Using SIESTA 5.4.2 with WC, I calculated the density and mean nearest-neighbour distance of 7 crystals that contain gold, as listed below. The mean atomic mass did not need a calculation and simply followed from the chemical formula.

| crystal | structure | mean atomic mass (u) | density (g/cm³) | mean nearest-neighbour distance (Å) |
|---|---|---|---|---|
| InAu4Bi | R3 | 185.28 | 15.15 | 2.877 |
| InAu | CsCl type | 155.89 | 12.71 | 2.979 |
| AuPd | P4/mmm | 151.69 | 15.81 | 2.820 |
| LiAu3 | Cu3Au type | 149.46 | 15.50 | 2.829 |
| AuBr | rock salt | 138.44 | 10.02 | 2.841 |
| In4CuAu | I422 | 119.97 | 9.62 | 2.826 |
| Li3Au | Fm-3m | 54.45 | 6.02 | 2.693 |

- InAu had the largest mean nearest-neighbour distance in the table (2.979 Å), and Li3Au had the smallest mean nearest-neighbour distance (2.693 Å).
- Crystals with a larger mean nearest-neighbour distance mostly had a higher mean atomic mass as well.
- This did not hold for AuBr compared with AuPd. With a larger mean nearest-neighbour distance of 2.841 Å against 2.820 Å, AuBr still had a lower mean atomic mass, 138.44 u against 151.69 u.